# Crystals of three elements: minimum direct gaps

Here we collect calculated minimum direct gaps for 11 crystals of three elements. The calculations used PBE+U and were run in SIESTA. All structures used here were first relaxed with PBE. No calculation was needed for the mean atomic mass, since it follows from the formula.

| crystal | structure | mean atomic mass (u) | minimum direct gap (eV) |
|---|---|---|---|
| MgCO3 | R-3c | 17 | 5.60 |
| Si2CO6 | C222 | 18 | 6.22 |
| MgSiO3 | R3c | 20 | 5.06 |
| Mg2Ti3O8 | C2/m | 25 | 3.02 |
| SiGeO4 | Fmmm | 27 | 3.75 |
| NaCuO2 | C2/m | 30 | 1.01 |
| MnSnO3 | R-3 | 44 | 1.06 |
| HfTiO4 | I-4m2 | 48 | 2.96 |
| HfTiO4 | P2_1 | 48 | 2.82 |
| Hf2TiO6 | Immm | 56 | 2.10 |
| PbTiO3 | cubic perovskite | 61 | 1.98 |

Looking at the minimum direct gap column, the largest value is 6.22 eV for Si2CO6 and the smallest is 1.01 eV for NaCuO2. The minimum direct gap and the mean atomic mass tend to move in opposite directions here: a larger minimum direct gap usually comes with a lower mean atomic mass. Compare Hf2TiO6 with NaCuO2. Although Hf2TiO6 has the larger minimum direct gap (2.10 eV versus 1.01 eV), its mean atomic mass of 56 u is higher than the 30 u of NaCuO2. Of the crystals in the table, 3 contain silicon. Their mean minimum direct gap is 5.01 eV, while the others average 2.57 eV.